Table of minimum optical phonon frequency, density and bulk modulus for crystals that contain silicon

This page lists the minimum optical phonon frequency, density and bulk modulus of 6 crystals that contain silicon. I calculated all values with PET-OMAD-S in UPET.

```json
[
  {"crystal": "Si7Ge3C4 (Cm)", "min. optical phonon at Γ (cm⁻¹)": 75.77, "density (g/cm³)": 3.9, "bulk modulus (GPa)": 132},
  {"crystal": "Si5Sn (Imm2)", "min. optical phonon at Γ (cm⁻¹)": 81.61, "density (g/cm³)": 3.3, "bulk modulus (GPa)": 76},
  {"crystal": "Pt8Si3Ge (P2/m)", "min. optical phonon at Γ (cm⁻¹)": 47.70, "density (g/cm³)": 15.3, "bulk modulus (GPa)": 211},
  {"crystal": "Cr3Si (Pm-3n)", "min. optical phonon at Γ (cm⁻¹)": 216.03, "density (g/cm³)": 6.9, "bulk modulus (GPa)": 244},
  {"crystal": "MgZnSi2O6 (R3)", "min. optical phonon at Γ (cm⁻¹)": 150.87, "density (g/cm³)": 4.5, "bulk modulus (GPa)": 197},
  {"crystal": "Si5Sn2 (R3m)", "min. optical phonon at Γ (cm⁻¹)": 29.63, "density (g/cm³)": 3.8, "bulk modulus (GPa)": 68}
]
```

Density ranges from 3.3 g/cm³ for Si5Sn up to 15.3 g/cm³ for Pt8Si3Ge. On the whole, bulk modulus rises with density in this table, with some exceptions. One exception is Pt8Si3Ge: its density is higher than that of Cr3Si (15.3 g/cm³ against 6.9 g/cm³), yet its bulk modulus is lower (211 GPa against 244 GPa).